Here are 7 crystals that contain oxygen. Their degree of spin polarisation near the Fermi level and net spin moment per atom were calculated with optB88-vdW in VASP. The structures were relaxed with PBEsol beforehand.

```
crystal,structure,degree of spin polarisation (%),net moment per atom (μB)
SrRuO3,cubic perovskite,3.04,0.3
RuPbO3,cubic perovskite,5.77,0.3
TiNbO4,P-4m2,84.43,0.2
Ce2CuO4,I4/mmm,85.74,0.2
Sr2HfRuO6,I4/m,95.16,0.2
Sr2RuSnO6,I4/m,99.78,0.2
Li2AlNiO4,C2/m,99.95,0.1
```

At 99.95 %, the degree of spin polarisation near the Fermi level of Li2AlNiO4 is the highest here. The degree of spin polarisation near the Fermi level of SrRuO3, 3.04 %, is the lowest. Crystals with a larger net spin moment per atom mostly have a lower degree of spin polarisation near the Fermi level. Mean degree of spin polarisation near the Fermi level: 50.94 % for the 4 crystals that contain ruthenium, 90.04 % for the others.